This table contains calculated values of Debye temperature and longitudinal speed of sound for 14 crystals that contain caesium. All calculations were done in SevenNet 0.13.0 using SevenNet-0.

```
crystal,elastic Debye temperature (K),longitudinal speed of sound (km/s)
CsRbSb2O6 (Fm-3m),495.47,6.0
CsMnH3 (cubic perovskite),357.34,4.2
CsRb3H2Br2 (I4/mmm),216.58,3.9
Cs4SnPb3F12 (Im-3m),199.98,3.4
CsCdCl3 (cubic perovskite),190.02,3.5
CsKGaAgF6 (F-43m),180.39,3.5
Cs3Mg3BrCl8 (Cm),180.04,3.1
CsTiSeO (Pmm2),165.33,3.4
Cs3Mg3Br5Cl4 (P-1),158.83,2.8
Cs3Mg3Br7Cl2 (C2/m),144.55,2.6
Cs2Sn2BrCl5 (I4/mmm),140.84,2.9
Cs2Ni2PdSe4 (C2/m),115.75,2.2
Cs4TiGeCl12 (R-3m),97.69,2.1
CsRbPdIBr5 (Imm2),77.83,1.7
```

The highest Debye temperature in the table is that of CsRbSb2O6, 495.47 K, and the lowest is that of CsRbPdIBr5, 77.83 K. For most crystals in the table, a higher longitudinal speed of sound corresponds to a higher Debye temperature. The trend is broken by CsKGaAgF6 and Cs4SnPb3F12. With 3.5 km/s, CsKGaAgF6 has a higher longitudinal speed of sound than Cs4SnPb3F12 with 3.4 km/s, but the Debye temperature of CsKGaAgF6 (180.39 K) is lower than that of Cs4SnPb3F12 (199.98 K).